## Table: maximum shift of a host atom and maximum atomic spin moment for point defects in crystals that contain antimony

Each row of the table is one of 7 point defects in crystals that contain antimony. The maximum shift of a host atom and maximum atomic spin moment are given for each. The calculations used PBE and were run in the unnamed plane-wave code.

```json
[
  {"crystal": "GaIn2SbAs2", "crystal structure": "P3m1", "defect": "Sb vacancy (next to 3 Ga and 1 In), cell of 35 atoms", "max. shift of a host atom (Å)": 2.939, "max. spin moment of an atom (μB)": 0.07},
  {"crystal": "FeSb3", "crystal structure": "Im-3", "defect": "Fe vacancy, cell of 31 atoms", "max. shift of a host atom (Å)": 0.131, "max. spin moment of an atom (μB)": 1.01},
  {"crystal": "GdYSb2", "crystal structure": "R-3m", "defect": "Y vacancy, cell of 27 atoms", "max. shift of a host atom (Å)": 0.035, "max. spin moment of an atom (μB)": 6.96},
  {"crystal": "CrSb2", "crystal structure": "I4/mcm", "defect": "Sb vacancy, cell of 23 atoms", "max. shift of a host atom (Å)": 0.162, "max. spin moment of an atom (μB)": 2.51},
  {"crystal": "EuOs4Sb12", "crystal structure": "Im-3", "defect": "Os vacancy, cell of 33 atoms", "max. shift of a host atom (Å)": 0.042, "max. spin moment of an atom (μB)": 6.82},
  {"crystal": "NaSb3F10", "crystal structure": "P6_3", "defect": "Cu interstitial, cell of 29 atoms", "max. shift of a host atom (Å)": 0.866, "max. spin moment of an atom (μB)": 0.06},
  {"crystal": "NiSb2O4", "crystal structure": "P4_2/mbc", "defect": "O interstitial, cell of 29 atoms", "max. shift of a host atom (Å)": 0.214, "max. spin moment of an atom (μB)": 1.55}
]
```

For the Sb vacancy in GaIn2SbAs2 the maximum shift of a host atom is 2.939 Å. No crystal in the table goes above that. For the Y vacancy in GdYSb2 it is 0.035 Å, and none goes below. The maximum atomic spin moment and the maximum shift of a host atom tend to move in opposite directions in this table. A crystal with a larger maximum atomic spin moment will most often have a smaller maximum shift of a host atom. A few may break the pattern. Here is a case that breaks the rule. The Sb vacancy in GaIn2SbAs2 has a maximum atomic spin moment of 0.07 μB, the Cu interstitial in NaSb3F10 one of 0.06 μB. So the maximum atomic spin moment is larger for the Sb vacancy in GaIn2SbAs2. Its maximum shift of a host atom is 2.939 Å, though, and that is larger than 0.866 Å for the Cu interstitial in NaSb3F10.